I calculated the volume per atom and density of 19 crystals that contain copper with PBE. The program used was GPAW 26.7.0. The results are collected in the table. Unlike the other values, the mean atomic mass is not a result of the calculations. It is taken from the formula.

| crystal | volume per atom (Å³) | density (g/cm³) | mean atomic mass (u) |
|---|---|---|---|
| GaCuAsBr (R3m) | 24.3 | 4.9 | 72.0 |
| CuAu3Sn2Sb2 (P2) | 23.1 | 10.2 | 141.9 |
| CuAgSnBi (P3m1) | 23.0 | 9.0 | 124.8 |
| Cu3AuBr4 (I4/mmm) | 21.4 | 6.9 | 88.4 |
| CuInS2 (R3m) | 20.2 | 5.0 | 60.6 |
| MgCu2S2 (P-4m2) | 17.7 | 4.0 | 43.1 |
| Al4CuIr (P4/mmm) | 17.1 | 5.9 | 60.6 |
| Al7Cu (Cmmm) | 15.9 | 3.3 | 31.6 |
| CoCuP4 (P-1) | 14.8 | 4.6 | 41.1 |
| TiCu2Au (F-43m) | 14.7 | 10.5 | 93.0 |
| Ce2Ni5Cu5 (Amm2) | 14.5 | 8.5 | 74.3 |
| AlCuIr (Fmmm) | 14.2 | 11.0 | 94.2 |
| Ca2CuSbO4 (P4/mmm) | 14.0 | 4.9 | 41.2 |
| In5CuO8 (F-43m) | 13.8 | 6.6 | 54.7 |
| GaCu6Sn (P-6m2) | 13.8 | 8.6 | 71.2 |
| Cu2Pt (C2/m) | 13.4 | 13.3 | 107.4 |
| Al3Ni2Cu3 (P-6m2) | 13.3 | 6.0 | 48.6 |
| GaInCu2O4 (P-3m1) | 12.8 | 6.1 | 47.0 |
| NiCu2O3 (P4_2/mmc) | 10.9 | 5.9 | 39.0 |

Cu2Pt has a density of 13.3 g/cm³. This is the highest density in the table. Al7Cu has the lowest density, at 3.3 g/cm³. When the density is higher, the mean atomic mass is usually higher too. The trend does not hold for GaInCu2O4 and GaCuAsBr. GaInCu2O4 has a density of 6.1 g/cm³, while GaCuAsBr has 4.9 g/cm³. However, GaInCu2O4 has a mean atomic mass of 47.0 u, which is lower than the 72.0 u of GaCuAsBr. Density is the mean atomic mass over the volume per atom. For GaCuAsBr, the mean atomic mass is higher than for GaInCu2O4. However, each atom of GaCuAsBr occupies 24.3 Å³, while each atom of GaInCu2O4 occupies only 12.8 Å³. This extra room makes GaCuAsBr the less dense of the two. NiCu2O3 and MgCu2S2 also do not follow the tendency. Of the two, NiCu2O3 has the higher density, 5.9 g/cm³ compared with 4.0 g/cm³. Its mean atomic mass, however, is lower. It is 39.0 u for NiCu2O3 and 43.1 u for MgCu2S2. Heavier atoms would make MgCu2S2 denser. Its atoms, however, take up more room than those of NiCu2O3. The volumes per atom are 17.7 Å³ and 10.9 Å³. Because density is mean atomic mass divided by volume per atom, MgCu2S2 ends up less dense. A mean density of 9.3 g/cm³ is found for the 3 crystals that contain tin. The remaining crystals give a mean of 6.7 g/cm³. The calculations say nothing about whether a crystal can be made. Some of the crystals in this list are only on paper.